# Computed bulk modulus, volume per atom and elastic constant C44 for crystals of space group P4mm

The bulk modulus, volume per atom and elastic constant C44 reported here for 17 crystals of space group P4mm are calculated values. They were obtained with UPET 0.3.1, using PET-MAD-S 1.6. Mean atomic masses were obtained from the chemical formulas rather than from the calculations.

| crystal | bulk modulus (GPa) | volume per atom (Å³) | C44 (GPa) | mean atomic mass (u) |
|---|---|---|---|---|
| K2Mg2SbP | 27.70 | 28.22 | 15 | 47 |
| Zr2Ge2PBr | 101.71 | 18.99 | 68 | 73 |
| MgZrInRu | 82.56 | 19.16 | 59 | 83 |
| Ta2Si3Ge | 152.87 | 14.70 | 177 | 86 |
| Zr3Nb3C2N4 | 213.78 | 11.75 | 90 | 53 |
| HfTi2NbN4 | 233.54 | 10.49 | 72 | 53 |
| K2Na2PBr | 16.46 | 30.80 | 7 | 39 |
| Ti2TaWN2 | 191.18 | 12.24 | 105 | 81 |
| Cu2PtRh | 189.32 | 13.12 | 112 | 106 |
| Nb2Si2CN | 222.72 | 11.59 | 65 | 45 |
| Zr2Nb2CN | 163.55 | 15.24 | 81 | 66 |
| Pb2BrClF2 | 44.78 | 21.60 | 19 | 95 |
| YHfCu2Si4 | 111.56 | 16.41 | 97 | 63 |
| Mo2Si3Ge | 182.04 | 13.71 | 184 | 58 |
| NbWSi2Ge2 | 165.66 | 14.72 | 168 | 80 |
| BaPd2SbP | 54.89 | 23.46 | 24 | 101 |
| CsY2AsC | 27.35 | 34.83 | 7 | 80 |

Where the bulk modulus is higher, the volume per atom is mostly smaller. This trend is not followed by Zr2Nb2CN and Ta2Si3Ge. For Zr2Nb2CN, the bulk modulus is 163.55 GPa and the volume per atom is 15.24 Å³, while for Ta2Si3Ge they are 152.87 GPa and 14.70 Å³. Thus the bulk modulus of Zr2Nb2CN is higher, but its volume per atom is larger.